# Calculated density and mean nearest-neighbour distance of crystals of two elements

The table covers 10 crystals of two elements. Their density and mean nearest-neighbour distance were obtained from calculations with rVV10 in VASP 6.6.1. The mean atomic mass follows directly from the composition and is not a calculated quantity.

```
crystal  structure  density (g/cm³)  mean atomic mass (u)  mean nearest-neighbour distance (Å)
FePt       WC type             14.4                 125.5                               2.7136
HfO2      I4_1/amd              8.1                  70.2                               2.0740
MoTe2          R3m              7.3                 117.0                               2.7699
TiNb     CsCl type              6.6                  70.4                               2.8416
ZrSe2    CdI2 type              5.3                  83.1                               2.7283
InSe        P6_3mc              5.2                  96.9                               2.7053
GeSe          R-3m              5.0                  75.8                               2.6124
SnS           Pnma              4.8                  75.4                               2.6833
SiGe2        I-4m2              4.1                  57.8                               2.4647
MgC2        rutile              2.1                  16.1                               1.5551
```

- The largest mean nearest-neighbour distance belongs to TiNb and the smallest mean nearest-neighbour distance to MgC2.
- A larger mean nearest-neighbour distance mostly goes with a higher mean atomic mass.
- TiNb has a larger mean nearest-neighbour distance than InSe, 2.8416 Å against 2.7053 Å, but a lower mean atomic mass, 70.4 u against 96.9 u. This runs against the trend.